Computed change in volume per atom and density of states near the Fermi level, point defects in crystals that contain carbon

Below are change in volume per atom and density of states near the Fermi level of 9 point defects in crystals that contain carbon. All values come from PBE calculations run in VASP 6.6.1.

```
crystal	crystal structure	defect	change in volume (%)	DOS within 0.4 eV of the Fermi level (states/eV per atom)
Nb3VC2N2	P-6m2	8.33% Bi	3.23	0.5
Hf2TiCN2	P-3m1	Sn-doped, cell of 24 atoms	2.90	0.4
Hf2CN	P4/mmm	12.5% S	2.85	0.2
Mn6Ga2CN	P4/mmm	8.33% Cu	1.66	0.7
Zr4C3N	R-3m	8.33% B	0.63	0.2
MoSi2C3	P3m1	Al-doped, cell of 48 atoms	0.59	0.3
TaNbCN	Pmm2	25% O	0.18	0.4
TiTa3C4	Pm-3m	12.5% W	0.06	0.3
Nb2AlC	R-3m	14.3% Ga	-0.09	0.5
```

The change in volume per atom and the density of states near the Fermi level show no clear relation in this table. The change in volume per atom of Sn-doped Hf2TiCN2 is 2.90 %, that of Hf2CN with 12.5% S is 2.85 %, nearly the same. The density of states near the Fermi level is 0.4 states/eV per atom for Sn-doped Hf2TiCN2 but 0.2 states/eV per atom for Hf2CN with 12.5% S. The change in volume per atom spans −0.09 % (Nb2AlC with 14.3% Ga) to 3.23 % (Nb3VC2N2 with 8.33% Bi). The mean change in volume per atom is 1.91 % among the 6 crystals that contain nitrogen and 0.19 % among the rest.